### Films that contain iridium: density of states near the Fermi level and work function

For 10 films that contain iridium, we calculated the density of states near the Fermi level and work function with PBEsol in CP2K, and the results are listed in the table. The structures used here had already been relaxed with another method, PBE.

| crystal | crystal structure | film | DOS within 0.2 eV of the Fermi level (states/eV per atom) | work function (eV) |
|---|---|---|---|---|
| ZrIr3(111) | Cu3Au type | 6.9 Å | 1.22 | 5.129 |
| PtIrO4(100) | P-42_1m | 4.6 Å | 0.78 | 6.602 |
| Ti2NiIrGe2(100) | Pmn2_1 | 7.7 Å | 0.85 | 4.555 |
| IrO2(100) | rutile | 6.8 Å | 0.81 | 6.327 |
| Ir2Ru(0001) | CdI2 type | 6.7 Å | 1.29 | 5.502 |
| CoIrSiGe(100) | P2_1 | 13.9 Å | 0.70 | 4.637 |
| NiCu3Ir(001) | – | 13 Å, Ir at the surface | 1.01 | 5.595 |
| IrRu(110) | P4/mmm | 3.8 Å | 1.85 | 5.539 |
| IrMo(100) | Pmma | 11.1 Å | 0.87 | 5.002 |
| Rh5Ir(100) | – | 13 Å, Rh at the surface | 1.40 | 5.359 |

Knowing the density of states near the Fermi level of a crystal here tells you little about its work function. The density of states near the Fermi level runs from 0.70 states/eV per atom for CoIrSiGe(100) up to 1.85 states/eV per atom for IrRu(110).